Calculated surface energy and work function of films with (11-20) faces that contain sulfur

For 9 films with (11-20) faces that contain sulfur, we calculated the surface energy and work function with PBEsol, using VASP 6.6.1. The results are collected in the table below.

```
crystal            crystal structure   film  surface energy (J/m²)  work function (eV)
Pb5Te2S3(11-20)                 R-3m  6.5 Å                   0.55               4.317
Sn2TeS(11-20)                   R-3m  6.4 Å                   0.51               4.329
LiNbS2(11-20)               P6_3/mmc  5.0 Å                   1.56               4.345
Hf2P2S(11-20)                  P-3m1  3.8 Å                   0.72               4.526
SnPb4Te3S2(11-20)               R-3m  6.6 Å                   0.49               4.234
CrCuS2(11-20)                    R3m  3.5 Å                   0.56               4.825
Pt2Te2SeS(11-20)                P3m1  5.8 Å                   0.87               5.122
NiS(11-20)                 NiAs type  8.5 Å                   0.66               5.073
In3TeSeS(11-20)                 P3m1  8.3 Å                   0.30               4.327
```

Crystals with a larger work function tend to have a higher surface energy as well, though not necessarily without exceptions. The trend does not hold for NiS(11-20) and LiNbS2(11-20). Although the work function of NiS(11-20) is larger (5.073 eV versus 4.345 eV), its surface energy (0.66 J/m²) is lower than that of LiNbS2(11-20) (1.56 J/m²). At the top end of the work function values sits Pt2Te2SeS(11-20) with 5.122 eV. At the bottom end is SnPb4Te3S2(11-20) with 4.234 eV.